This table covers 13 films with (111) faces. Its columns give the work function and density of states near the Fermi level, computed with PBE using CP2K 2026.2. The atoms were not relaxed in these runs. That step had been done before, with PBEsol.

| crystal | crystal structure | film | work function (eV) | DOS within 0.2 eV of the Fermi level (states/eV per atom) |
|---|---|---|---|---|
| TiPt3(111) | Cu3Au type | 13.5 Å | 5.202 | 0.4 |
| CoSi2(111) | fluorite | 15.4 Å | 5.106 | 0.5 |
| Ru(111) | fcc | 4.3 Å | 5.101 | 1.4 |
| HfIr3(111) | Cu3Au type | 4.5 Å | 4.622 | 0.8 |
| MgPd3(111) | Cu3Au type | 6.8 Å | 4.588 | 1.1 |
| ScAl3(111) | Cu3Au type | 7.1 Å | 4.504 | 0.6 |
| Ti3Au(111) | Cu3Au type | 13.9 Å | 4.289 | 1.6 |
| LaB6(111) | Pm-3m | 9.5 Å | 4.146 | 0.1 |
| W(111) | bcc | 6.4 Å | 4.071 | 0.9 |
| Cd(111) | fcc | 12.6 Å | 3.988 | 0.4 |
| Rb2WCl6(111) | Fm-3m | 17.0 Å | 3.965 | 1.2 |
| Nb(111) | bcc | 3.8 Å | 3.906 | 1.2 |
| LaPd3(111) | Cu3Au type | 9.6 Å | 3.453 | 0.4 |

Put the density of states near the Fermi level next to the work function. No clear pattern shows up in this set. In the table, TiPt3(111) has the largest work function. That value is 5.202 eV. At the other end sits LaPd3(111), with 3.453 eV.